Table of density of states near the Fermi level and formation energy, crystals that contain nitrogen

For 12 crystals that contain nitrogen, the density of states near the Fermi level and formation energy were calculated with r2SCAN in VASP. The values are given below. The mean atomic mass is not a calculated result. It follows from the formula.

```
crystal    structure  DOS within 0.2 eV of the Fermi level (states/eV per atom)  formation energy (eV/atom)  mean atomic mass (u)
TaNb4CN4        Amm2                                                      0.311                      -1.163                  62.1
B4Sb2PN          R3m                                                      0.058                       0.430                  41.5
HfTiCN          P4mm                                                      0.241                      -1.551                  63.1
In3As2N         P3m1                                                      0.106                      -0.084                  84.7
AlGa4As4N        R3m                                                      0.025                      -0.375                  62.0
BaN2            C2/c                                                      0.485                      -0.706                  55.1
Ti4WC2N3         R3m                                                      0.404                      -1.311                  44.1
Zr3NbC2N2       R-3m                                                      0.307                      -1.472                  52.3
WMo3N2          Imm2                                                      0.513                      -0.295                  83.3
ZrMoCN           R3m                                                      0.368                      -0.867                  53.3
TiCrN2        P4/mmm                                                      0.308                      -1.387                  32.0
Ta2RuN3        P-62m                                                      0.351                      -0.880                  84.2
```

No tendency linking the formation energy to the mean atomic mass can be made out from these values.